Computed density, volume per atom, minimum direct gap and formation energy for a set of crystals that contain selenium

The table lists the density, volume per atom, minimum direct gap and formation energy of 8 crystals that contain selenium, all calculated with rev-vdW-DF2 in VASP.

| crystal | structure | density (g/cm³) | volume per atom (Å³) | minimum direct gap (eV) | formation energy (eV/atom) |
|---|---|---|---|---|---|
| W3MoSe8 | P-6m2 | 8.6 | 20.6 | 1.24 | -0.5837 |
| Zn2GeSe3 | P3m1 | 4.7 | 25.7 | 1.21 | -0.4197 |
| Sn3Se2S4 | C2/m | 4.9 | 24.2 | 0.92 | -0.4503 |
| W4Te2Se3S3 | P3m1 | 8.9 | 20.7 | 0.88 | -0.5329 |
| HfSn2Se6 | P-3m1 | 6.3 | 25.9 | 0.78 | -0.6712 |
| ZrPtSnSe6 | R3 | 6.5 | 24.8 | 0.77 | -0.6163 |
| Sn8Se7S | Pm | 5.9 | 26.9 | 0.69 | -0.4899 |
| MgSnSe2 | P4mm | 4.6 | 27.3 | 0.47 | -0.5980 |

Crystals with a larger volume per atom mostly have a lower density. Compare HfSn2Se6 with Sn3Se2S4: a larger volume per atom for HfSn2Se6 (25.9 Å³ against 24.2 Å³) comes with a higher density (6.3 g/cm³ against 4.9 g/cm³).

Why is HfSn2Se6 the denser crystal despite its larger volume per atom? Its atoms are heavier on average, 98.9 u compared with 71.4 u for Sn3Se2S4. Since density is mean atomic mass divided by volume per atom, this accounts for the difference. Among the 5 crystals that contain tin, the mean density is 5.6 g/cm³. The other crystals give a mean of 7.4 g/cm³. W4Te2Se3S3 has the highest density in the table, 8.9 g/cm³, and MgSnSe2 has the lowest, at 4.6 g/cm³.